**Computed band gaps for a set of crystals of space group P-43m**

This table contains calculated band gaps for 14 crystals of space group P-43m. Method: rSCAN. Code: GPAW 26.7.0. Before the calculations reported here, each structure was relaxed using PBEsol. The mean atomic mass is not a calculated result. It follows from the chemical formula.

```
crystal	mean atomic mass (u)	band gap (eV)
Hg4TeSe3	146	0.00
In4As3P	89	0.31
AlIn3Sb4	107	0.58
AlIn3As4	84	0.69
Nb4Co4SnPb3	112	1.08
Nb4Co4Sn3Pb	98	1.13
Al3InSb4	85	1.22
TaCu3Te4	110	1.23
Zn4TeSe3	78	1.61
TaCu3Se4	86	1.74
Al3GaP4	34	1.94
TaCu3S4	62	2.07
Na3CaBiSe4	70	2.21
Mg4TeSe3	58	2.67
```

The band gap ranges from 0.00 eV for Hg4TeSe3 to 2.67 eV for Mg4TeSe3. A higher mean atomic mass mostly goes with a smaller band gap in these crystals. Counter to this, TaCu3Te4 combines a higher mean atomic mass than AlIn3As4 (110 u against 84 u) with a larger band gap (1.23 eV against 0.69 eV).